What follows is a table of 7 films with (001) faces. For each, the density of states near the Fermi level and work function come from calculations with PBE, carried out in VASP.

```
crystal            crystal structure                     film  DOS within 0.2 eV of the Fermi level (states/eV per atom)  work function (eV)
Ga3In3Bi4As2(001)                  –  15 Å, As at the surface                                                        0.4                5.03
ScAu2(001)                         –  13 Å, Au at the surface                                                        0.7                4.76
Cu4Pt(001)                         –  13 Å, Cu at the surface                                                        0.4                4.30
Al2Ag2Sn(001)                      –  10 Å, Sn at the surface                                                        0.3                4.11
Ta2VC3(001)                     Immm                   18.6 Å                                                        0.5                4.07
YNi(001)                        Pnma                    5.5 Å                                                        0.6                2.98
Na(001)                        Pm-3n                   10.8 Å                                                        0.5                2.60
```

The work function does not appear to follow the density of states near the Fermi level in any clear way for this set of crystals.